Crystals that contain bismuth compared by band gaps

The band gaps of 15 crystals that contain bismuth were calculated with VASP at the HSE06 level and are collected in the table. All structures were relaxed with r2SCAN before these calculations. Unlike the other columns, the mean atomic mass comes straight from the formula rather than from the calculations.

\begin{tabular}{lrrr}
\hline
crystal & structure & mean atomic mass (u) & band gap (eV) \\
\hline
Bi2Se3 & Pnma & 131.0 & 1.59 \\
AlBiO3 & R3c & 56.8 & 4.10 \\
AlInBi2 & R3m & 139.9 & 0.00 \\
TaRuBi & half-Heusler & 163.7 & 1.25 \\
AlRuBi2O6 & R-3 & 64.2 & 0.00 \\
NbPb2BiO6 & Amm2 & 81.2 & 2.56 \\
SrMn2BiO6 & I4mm & 50.2 & 0.00 \\
KHf2BiO6 & Amm2 & 70.1 & 5.07 \\
B4BiP3 & Amm2 & 43.1 & 0.54 \\
Ga4BiP3 & P-43m & 72.6 & 0.65 \\
In4Bi3As & P-43m & 145.1 & 0.00 \\
NaHf2BiO6 & R3 & 68.5 & 4.45 \\
Bi4S3O3 & P2/m & 98.0 & 1.16 \\
Ag3BiTe4 & C2/m & 130.4 & 0.00 \\
ScGe2BiO6 & Amm2 & 49.5 & 0.00 \\
\hline
\end{tabular}

Splitting the table, the 8 crystals that contain oxygen give a mean band gap of 2.17 eV, the remainder 0.58 eV. In this table there is no clear relation between band gap and mean atomic mass.